### Table of band gaps for crystals that contain yttrium

Values of band gaps for 7 crystals that contain yttrium are given below. They were computed with Quantum ESPRESSO using RPBE. Structure relaxation was carried out with PBE prior to the calculations reported here. The column for mean atomic mass is computed from the formula alone.

| crystal | structure | band gap (eV) | mean atomic mass (u) |
|---|---|---|---|
| YScSb4 | Amm2 | 0.0 | 103 |
| YInN2 | P4/nmm | 0.8 | 58 |
| Ba2YNbO6 | Fm-3m | 3.1 | 55 |
| LaYO3 | P3m1 | 4.1 | 55 |
| YScIn2N4 | Pmm2 | 1.4 | 52 |
| LaYSc2O6 | P-3m1 | 3.3 | 41 |
| Y5Al3O12 | P-1 | 5.3 | 36 |

The largest band gap in the table is that of Y5Al3O12 (5.3 eV), the smallest that of YScSb4 (0.0 eV). Band gap and mean atomic mass tend to move in opposite directions across the table. The tendency does not hold for LaYO3 compared with YScIn2N4. Although LaYO3 has the larger band gap (4.1 eV, against 1.4 eV for YScIn2N4), its mean atomic mass of 55 u is higher than the 52 u of YScIn2N4.